## Crystals of three elements: maximum atomic spin moment and band gap

The table holds calculated maximum atomic spin moment and band gap for 15 crystals of three elements. The method was HSEsol, and the program was VASP 6.6.1. Structure relaxation was done earlier, with PBEsol. Unlike the other values, the mean atomic mass follows directly from the formula.

```
crystal	max. spin moment of an atom (μB)	band gap (eV)	mean atomic mass (u)
SrCr7O12 (Im-3)	2.910	0.000	32.18
Pr3InO (Pm-3m)	1.989	0.000	110.71
Mn2ZnTe3 (P-3m1)	4.368	0.000	93.01
CrPtTe2 (P-3m1)	3.741	0.000	125.57
K2MoCl6 (Fm-3m)	1.766	0.000	42.98
BaRuO3 (cubic perovskite)	1.501	0.000	57.28
MnHgTe2 (P-3m1)	3.734	0.000	127.68
V2CuS4 (spinel)	1.580	0.000	41.95
Cr2CdSe4 (spinel)	3.141	1.255	76.04
NaFeS2 (P4_12_12)	3.565	2.104	35.74
Ni3TeO6 (R3)	1.709	2.265	39.97
Ta2Mn2O7 (Fd-3m)	4.627	2.934	53.07
MnCr2O4 (I4_1md)	4.457	3.805	31.85
CsNiCl3 (P6_3/mmc)	1.612	3.880	59.59
NdBrO (P4/nmm)	2.842	4.129	80.05
```

Sort the crystals by maximum atomic spin moment. The band gap then rises and falls without a clear trend. 4 crystals in the table contain manganese. Their mean maximum atomic spin moment is 4.296 μB. The other crystals have a mean maximum atomic spin moment of 2.396 μB.